**Calculated gap between filled and empty levels, maximum shift of a host atom and defect formation energy for point defects in crystals that contain oxygen**

The table below lists gap between filled and empty levels, maximum shift of a host atom and defect formation energy for 9 point defects in crystals that contain oxygen, calculated with r2SCAN+rVV10 in the unnamed code.

```
crystal	crystal structure	defect	gap between filled and empty levels (eV)	max. shift of a host atom (Å)	defect formation energy (eV)
ZrTiPb2O6	P4mm	O vacancy (next to 1 Ti), cell of 29 atoms	0.908	0.7	5.117
Mg2ZnCdO4	P4/mmm	O vacancy (next to 2 Cd and 4 Mg), cell of 31 atoms	1.759	0.6	4.593
ScAlGaInO6	R3	Al-on-Sc antisite, cell of 40 atoms	3.772	0.2	1.808
ZrHfGe2O8	I-4	Li interstitial, cell of 25 atoms	0.000	0.2	1.697
Mn2O3	Ia-3	H interstitial, cell of 41 atoms	0.000	0.1	1.879
NiWO4	P2/c	W-on-Ni antisite, cell of 24 atoms	0.000	0.1	1.261
Ba2HfTiO6	Fm-3m	Hf-on-Ti antisite, cell of 40 atoms	3.007	0.1	-0.877
CrFeO3	R-3	Fe-on-Cr antisite, cell of 40 atoms	0.868	0.0	1.871
LaOF	R-3m	F vacancy, cell of 23 atoms	0.984	0.0	6.766
```

Values of defect formation energy range from -0.877 eV for the Hf-on-Ti antisite in Ba2HfTiO6 to 6.766 eV for the F vacancy in LaOF. No clear link between defect formation energy and maximum shift of a host atom appears in these data. Energies are for neutral defects, referenced to the pure elements as the source and sink of atoms.